## Crystals that contain titanium: density of states near the Fermi level and degree of spin polarisation near the Fermi level

This table summarizes density of states near the Fermi level and degree of spin polarisation near the Fermi level of 13 crystals that contain titanium, as computed at the PW91 level with FLEUR. Geometry relaxation had been carried out with PBE before these calculations.

```
crystal      structure  DOS within 0.2 eV of the Fermi level (states/eV per atom)  degree of spin polarisation (%)
TiNbO4           I-4m2                                                      0.588                               72
TiFeSb    half-Heusler                                                      0.982                               71
TiAl3Co4         Im-3m                                                      0.544                               43
TiCo         CsCl type                                                      0.926                               40
TiNb3Co4        P4/mmm                                                      0.905                               39
TiAl2Co           P3m1                                                      0.763                               30
NaTiS2            R-3m                                                      0.554                               30
Ti2Ag         P6_3/mmc                                                      1.304                               20
TiFeP     half-Heusler                                                      1.548                               16
Ti2CrCN2         P-3m1                                                      0.300                               14
TiAg         CsCl type                                                      0.906                                9
TiAlCoNi          P4mm                                                      0.816                                7
TiFeSn    half-Heusler                                                      1.025                                3
```

With 1.548 states/eV per atom, the density of states near the Fermi level of TiFeP is the highest in the set. At the other end, Ti2CrCN2 has 0.300 states/eV per atom. We see no systematic dependence of degree of spin polarisation near the Fermi level on density of states near the Fermi level here.